Computed density of states near the Fermi level, Fermi velocity and maximum atomic spin moment across crystals that contain iron

What follows is a table of density of states near the Fermi level, Fermi velocity and maximum atomic spin moment for 7 crystals that contain iron, computed with AM05 in VASP 6.6.1. Structures came from an earlier relaxation with PBEsol.

| crystal | structure | DOS within 0.2 eV of the Fermi level (states/eV per atom) | mean Fermi velocity (×10⁵ m/s) | max. spin moment of an atom (μB) |
|---|---|---|---|---|
| MnFe3 | R-3m | 1.2 | 2.61 | 2.05 |
| FeNi | P4/mmm | 0.6 | 4.57 | 2.58 |
| FeNi2Si | Heusler | 0.9 | 3.19 | 2.61 |
| MnFe2Co | P4/mmm | 1.1 | 2.04 | 2.27 |
| Fe2AsBr | R-3m | 1.4 | 1.71 | 1.99 |
| Fe3Ni | Cu3Au type | 1.4 | 2.50 | 2.18 |
| MnFe3 | Cmmm | 1.1 | 2.96 | 2.21 |

Of all entries, FeNi2Si shows the largest maximum atomic spin moment, 2.61 μB, and Fe2AsBr the smallest, 1.99 μB. By and large, the maximum atomic spin moment is smaller for crystals whose density of states near the Fermi level is higher. An exception shows up with FeNi2Si, whose density of states near the Fermi level of 0.9 states/eV per atom is higher than that of FeNi (0.6 states/eV per atom). Its maximum atomic spin moment, 2.61 μB, is nonetheless larger than the 2.58 μB of FeNi. Averaged over the 3 crystals that contain nickel, the maximum atomic spin moment is 2.46 μB, compared with 2.13 μB for the rest.